Lattice parameter a, density, formation energy and maximum atomic spin moment of crystals with the spinel structure that contain selenium, as calculated

The table below lists 6 crystals with the spinel structure that contain selenium with their lattice parameter a, density, formation energy and maximum atomic spin moment. All of these values come from PBE calculations run in Quantum ESPRESSO.

```
crystal,a (Å),density (g/cm³),formation energy (eV/atom),max. spin moment of an atom (μB)
Sc2MnSe4,11.1375,4.43,-1.353,4.1
Sc2FeSe4,11.0210,4.58,-1.203,3.2
Sc2NiSe4,10.8971,4.77,-1.163,1.0
Cr2CdSe4,10.8625,5.52,-0.563,2.9
ZnCr2Se4,10.5893,5.43,-0.592,2.8
Cr2CuSe4,10.3978,5.71,-0.483,2.7
```

Of all the crystals here, Sc2MnSe4 has the largest maximum atomic spin moment, at 4.1 μB, and Sc2NiSe4 has the smallest, at 1.0 μB. The maximum atomic spin moment and the lattice parameter a mostly go up together here. Where the maximum atomic spin moment is larger, the lattice parameter a is usually larger too. ZnCr2Se4 and Sc2NiSe4 go against the trend. ZnCr2Se4 has the larger maximum atomic spin moment of the two (2.8 μB versus 1.0 μB), but its lattice parameter a of 10.5893 Å is smaller than the 10.8971 Å we get for Sc2NiSe4.

One thing to remember about PBE is that its volumes are usually slightly too large and its densities slightly too low.